We calculate the substitution energy, distance to the site's neighbours and change in volume per atom of 7 point defects in crystals that contain calcium with PET-OMat-S+D3(BJ) in UPET 0.3.1, and the table below gives the results.

```json
[
  {"crystal": "Na3CaYSe4", "crystal structure": "P-43m", "defect": "Sr-doped, cell of 36 atoms", "substitution energy (eV)": 0.6, "mean distance to neighbours (Å)": 3.0494, "change in volume (%)": 3.488},
  {"crystal": "CaZn2As2", "crystal structure": "P-3m1", "defect": "Sb-doped, cell of 30 atoms", "substitution energy (eV)": 2.5, "mean distance to neighbours (Å)": 2.7734, "change in volume (%)": 3.455},
  {"crystal": "CaCl2", "crystal structure": "Pnnm", "defect": "Br-doped, cell of 24 atoms", "substitution energy (eV)": 0.6, "mean distance to neighbours (Å)": 2.8603, "change in volume (%)": 1.019},
  {"crystal": "CaLiSb", "crystal structure": "P4/nmm", "defect": "Sn-doped, +1% biaxial strain in the (001) plane, cell of 24 atoms", "substitution energy (eV)": 1.3, "mean distance to neighbours (Å)": 3.0236, "change in volume (%)": 0.042},
  {"crystal": "CaLu2S4", "crystal structure": "spinel", "defect": "In-doped, cell of 28 atoms", "substitution energy (eV)": 3.5, "mean distance to neighbours (Å)": 2.6017, "change in volume (%)": -0.858},
  {"crystal": "CaLi3MnN3", "crystal structure": "R-3", "defect": "Cu-doped, cell of 32 atoms", "substitution energy (eV)": 3.6, "mean distance to neighbours (Å)": 2.1885, "change in volume (%)": 0.019},
  {"crystal": "CaF2", "crystal structure": "fluorite", "defect": "Bi-doped, cell of 24 atoms", "substitution energy (eV)": 7.5, "mean distance to neighbours (Å)": 2.5087, "change in volume (%)": 3.873}
]
```

As a tendency, the table pairs a larger distance to the site's neighbours with a lower substitution energy. Sn-doped CaLiSb and Br-doped CaCl2 go against this tendency: Sn-doped CaLiSb has the larger distance to the site's neighbours (3.0236 Å against 2.8603 Å), yet its substitution energy is higher, 1.3 eV against 0.6 eV. Cu-doped CaLi3MnN3 gives the smallest distance to the site's neighbours we find in this table, 2.1885 Å, while Sr-doped Na3CaYSe4 gives the largest distance to the site's neighbours, 3.0494 Å. The defects are neutral, and their energies refer to atoms exchanged with the pure elements.